### Calculated mean nearest-neighbour distance and surface energy for films that contain calcium

Below are the mean nearest-neighbour distance and surface energy of 6 films that contain calcium. We calculated them with PET-OMat-S, using UPET.

```
crystal	crystal structure	film	mean nearest-neighbour distance (Å)	surface energy (J/m²)
Sr2Ca2Bi2O(100)	Imm2	7.2 Å	2.7378	0.62
Ca2ZnPt(010)	Amm2	8.5 Å	2.7340	0.62
CaIn(100)	I4/mmm	3.6 Å	3.1291	0.81
CaSi(001)	Cmcm	5.8 Å	2.7362	0.89
CaV2As2(11-20)	P-3m1	7.9 Å	2.5015	1.04
CaFe2AsP(100)	I4mm	7.8 Å	2.3519	1.42
```

Compare the mean nearest-neighbour distance with the surface energy. In most cases the crystal whose mean nearest-neighbour distance is larger has the lower surface energy. CaIn(100) is an exception. Its mean nearest-neighbour distance is larger than that of Ca2ZnPt(010) (3.1291 Å against 2.7340 Å). Yet its surface energy is higher: 0.81 J/m² against 0.62 J/m².